The table lists the bulk modulus, volume per atom and minimum direct gap of 9 crystals of space group I4/mmm, calculated with r2SCAN in the unnamed plane-wave code.

| crystal | bulk modulus (GPa) | volume per atom (Å³) | minimum direct gap (eV) |
|---|---|---|---|
| Na4LiBr5 | 23.1 | 25.3 | 5.01 |
| Na4LiH5 | 25.7 | 12.8 | 4.49 |
| LiAgO | 73.3 | 13.2 | 2.06 |
| Cu2PbS2 | 78.6 | 17.9 | 0.38 |
| SrO2 | 86.7 | 13.9 | 3.48 |
| Zr2N2O | 157.2 | 17.8 | 2.39 |
| YSc2N3 | 189.9 | 12.6 | 0.67 |
| Sc3In2N5 | 200.7 | 11.9 | 0.98 |
| Sc2AlN3 | 218.8 | 10.5 | 0.79 |

- The bulk modulus ranges from 23.1 GPa for Na4LiBr5 to 218.8 GPa for Sc2AlN3.
- A larger volume per atom usually goes together with a lower bulk modulus in this table.
- Zr2N2O has a larger volume per atom than Na4LiH5 (17.8 Å³ against 12.8 Å³), but its bulk modulus is higher (157.2 GPa against 25.7 GPa).
- The 4 crystals that contain nitrogen have a mean bulk modulus of 191.7 GPa. For the others, the mean is 57.5 GPa.